The following table holds the defect formation energy and maximum gap near the Fermi level of 10 oxygen interstitials in crystals that contain oxygen. All values come from calculations with PBEsol in CP2K.

| crystal | crystal structure | defect | defect formation energy (eV) | max. gap near the Fermi level (eV) |
|---|---|---|---|---|
| LiAlO2 | P4_12_12 | O interstitial, cell of 33 atoms | 1.5 | 3.841 |
| SrTiO3 | P4mm | O interstitial, cell of 31 atoms | 1.4 | 1.783 |
| ZrTi3O8 | Cm | O interstitial, cell of 37 atoms | 0.8 | 2.341 |
| Ta2O5 | Cmmm | O interstitial, cell of 29 atoms | 4.8 | 2.124 |
| HfO2 | P2_1/c | O interstitial, cell of 25 atoms | 7.1 | 3.544 |
| Ta2NbSbO10 | Cm | O interstitial, cell of 29 atoms | 0.5 | 2.225 |
| GeO2 | Pa-3 | O interstitial, cell of 25 atoms | 4.6 | 0.750 |
| LuYSi2O7 | C2 | O interstitial, cell of 34 atoms | 1.4 | 4.270 |
| LiNbO3 | R3c | O interstitial, cell of 41 atoms | 1.5 | 2.720 |
| HfTi3O8 | P2/m | O interstitial, cell of 25 atoms | 2.4 | 1.921 |

Comparing the defect formation energy with the maximum gap near the Fermi level, we see no consistent pattern. The defect energies refer to neutral defects, with atoms exchanged with the pure elements.